The volume per atom and band gap of crystals of space group P-6m2

Using SCAN calculations run in GPAW, the volume per atom and band gap were determined for 9 crystals of space group P-6m2. The results are shown below. Of the quantities in the table, the mean atomic mass is the one that follows from the formula rather than from a calculation.

```
crystal    volume per atom (Å³)  band gap (eV)  mean atomic mass (u)
AlAu2Sn                    20.1           0.00                134.91
NbRuGe                     15.2           0.00                 88.87
CaCdAsI                    34.4           0.00                 88.58
VRuGe                      13.8           0.00                 74.88
BaLiAs                     27.3           0.94                 73.06
K2Be2BiAs                  25.9           0.49                 63.35
K2Be2SbAs                  24.9           0.78                 48.82
LiInO2                     12.2           1.00                 38.44
K2Be2AsP                   21.6           1.15                 33.69
```

Separating the table into the 3 crystals that contain beryllium and the rest gives mean values of the band gap of 0.81 eV and 0.32 eV respectively. On the whole, the band gap runs against the mean atomic mass, with crystals of higher mean atomic mass mostly showing a smaller band gap. Comparing BaLiAs with K2Be2BiAs shows a departure from the tendency: BaLiAs has the higher mean atomic mass (73.06 u versus 63.35 u) but the larger band gap (0.94 eV versus 0.49 eV).